The table contains 10 crystals that contain titanium. For each crystal it shows the minimum optical phonon frequency, formation energy, bulk modulus and volume per atom, calculated with MACE-MPA-0 in MACE.

| crystal | min. optical phonon at Γ (cm⁻¹) | formation energy (eV/atom) | bulk modulus (GPa) | volume per atom (Å³) |
|---|---|---|---|---|
| MgTiO3 (R-3) | 211.4 | -3.12 | 160.78 | 10.64 |
| CaEuTi2O6 (P4/mmm) | -101.0 | -3.26 | 180.12 | 12.03 |
| LiLaZrTiO6 (P2/m) | -257.3 | -3.17 | 163.71 | 12.69 |
| TiAlCuIr (F-43m) | 100.4 | -0.65 | 191.56 | 14.21 |
| Ti2NbRu3 (P4/mmm) | 82.2 | -0.58 | 217.99 | 15.04 |
| Hf2TiNiSi4 (Pm) | 85.8 | -0.60 | 144.89 | 15.21 |
| Ti3Pd2PtGe3 (Amm2) | 68.5 | -0.71 | 155.27 | 15.80 |
| LaTiSe2N (I2_12_12_1) | 44.8 | -1.45 | 80.79 | 20.14 |
| ZrHfTiSe6 (P3m1) | 31.9 | -0.98 | 85.05 | 21.37 |
| BaTiSe3 (Amm2) | 33.7 | -1.43 | 38.62 | 26.60 |

The table shows a tendency for the volume per atom to decrease as the bulk modulus increases. Some crystals do not fit this tendency. Ti2NbRu3 and MgTiO3 do not follow this tendency. Ti2NbRu3 has the higher bulk modulus (217.99 GPa against 160.78 GPa), but its volume per atom is larger (15.04 Å³ against 10.64 Å³). Negative values in the phonon table are the usual way of writing imaginary frequencies. Their presence means the structure, as given, is not a stable one.